For 10 point defects in crystals that contain arsenic, the change in volume per atom, maximum gap near the Fermi level and distance to the site's neighbours were calculated with r2SCAN, using VASP, and are listed in the table.

| crystal | crystal structure | defect | change in volume (%) | max. gap near the Fermi level (eV) | mean distance to neighbours (Å) |
|---|---|---|---|---|---|
| AlIn2SbAs2 | Imm2 | 25% Te | 6.4 | 0.311 | 2.856 |
| Al2AsP | R3m | 25% Sn | 3.6 | 0.293 | 2.572 |
| Al2Ga2AsP3 | Amm2 | 25% Cd | 2.5 | 1.381 | 2.503 |
| Al4GaInAs6 | C222 | Sb-doped, cell of 24 atoms | 2.2 | 1.507 | 2.618 |
| BAs | zinc blende | 6.25% Te | 1.9 | 1.331 | 2.237 |
| AlGa4As5 | Imm2 | Ge-doped, cell of 30 atoms | 1.2 | 0.866 | 2.512 |
| MgZnSi2As4 | I-4 | 12.5% Ga | 0.7 | 1.593 | 2.441 |
| AlInAsP | P3m1 | Ga-doped, cell of 36 atoms | -0.1 | 1.160 | 2.463 |
| AlGaAsP | P3m1 | S-doped, cell of 36 atoms | -0.3 | 1.654 | 2.449 |
| AlIn5As4P2 | Pmm2 | Zn-doped, cell of 24 atoms | -2.1 | 0.670 | 2.446 |

In most cases, a crystal whose distance to the site's neighbours is larger also has a larger change in volume per atom. For Ga-doped AlInAsP and BAs with 6.25% Te, the relation is reversed. The distance to the site's neighbours of Ga-doped AlInAsP is larger (2.463 Å against 2.237 Å), but its change in volume per atom is smaller (-0.1 % against 1.9 %). Among these crystals, AlIn2SbAs2 with 25% Te has the largest change in volume per atom (6.4 %) and Zn-doped AlIn5As4P2 the smallest (-2.1 %).